### Films with (110) faces: minimum direct gap, electron affinity and ionisation energy

Tabulated are calculated minimum direct gap, electron affinity and ionisation energy (PBEsol, VASP) for 14 films with (110) faces. Structures were relaxed beforehand with PBE.

```
crystal         crystal structure                    film  minimum direct gap (eV)  electron affinity (eV)  ionisation energy (eV)
GeSn(110)             zinc blende         6.6 Å, H-capped                     0.98                     3.8                   4.641
Si(110)                   diamond        11.6 Å, H-capped                     0.88                     3.8                   4.657
InP(110)              zinc blende                  16.9 Å                     0.82                     4.4                   5.180
Li5H2I3(110)                    –  11 Å, H at the surface                     2.78                     1.3                   4.125
CsH(110)                CsCl type                  16.3 Å                     2.53                     0.7                   2.850
AlN(110)              zinc blende                   9.3 Å                     2.80                     3.2                   5.730
SiGe(110)             zinc blende        11.9 Å, H-capped                     0.92                     3.5                   4.467
InBi(110)             zinc blende                   9.7 Å                     0.16                     4.0                   4.180
TiS2(110)                  Pca2_1                  12.7 Å                     0.52                     5.0                   5.512
ScN(110)                rock salt                   6.4 Å                     1.07                     2.6                   3.555
MgSnPb4S6(110)               P2/m                  10.8 Å                     0.63                     4.1                   4.693
TiC(110)              zinc blende                   6.7 Å                     0.54                     3.5                   3.813
Pb6SeS5(110)                 P2/m                  11.1 Å                     0.81                     4.1                   4.925
CsAu(110)               CsCl type                  15.5 Å                     1.33                     2.6                   3.858
```

Crystals with a larger electron affinity mostly have a smaller minimum direct gap. Compared with InBi(110), InP(110) has a larger electron affinity, 4.4 eV against 4.0 eV, but a larger minimum direct gap, 0.82 eV against 0.16 eV. Likewise, the larger electron affinity of GeSn(110) relative to TiC(110) (3.8 eV vs. 3.5 eV) coincides with a larger minimum direct gap (0.98 eV vs. 0.54 eV).